For 10 films that contain lead we computed the ionisation energy and band gap with r2SCAN in VASP, and the results are collected in the table. We did not relax the structures with the same method. They had been relaxed with PBE before these calculations.

| crystal | crystal structure | film | ionisation energy (eV) | band gap (eV) |
|---|---|---|---|---|
| SnPb2SeS2(010) | Cm | 6.4 Å | 4.59 | 0.744 |
| PbSe(001) | rock salt | 12.4 Å | 4.69 | 1.355 |
| SnPb4Se5(11-20) | R-3m | 8.7 Å | 4.75 | 1.167 |
| PbTe(001) | rock salt | 16.4 Å | 4.79 | 1.170 |
| SnPbO2(11-20) | R3m | 7.6 Å | 4.84 | 1.635 |
| SnPbSe2(100) | P4/nmm | 4.3 Å | 4.92 | 1.532 |
| Pb2TeS(11-20) | R-3m | 8.9 Å | 4.96 | 1.494 |
| MgPbTeSe(11-20) | R3m | 8.5 Å | 5.31 | 1.927 |
| PbF2(001) | Pnma | 15.7 Å | 6.79 | 4.854 |
| PbSb2O6(11-20) | P-31m | 5.4 Å | 7.25 | 2.976 |

The band gap and the ionisation energy broadly move together here. Where the band gap is larger, the ionisation energy is mostly higher too. Compare SnPbO2(11-20) with Pb2TeS(11-20). Although SnPbO2(11-20) has a larger band gap (1.635 eV versus 1.494 eV), its ionisation energy is lower (4.84 eV versus 4.96 eV).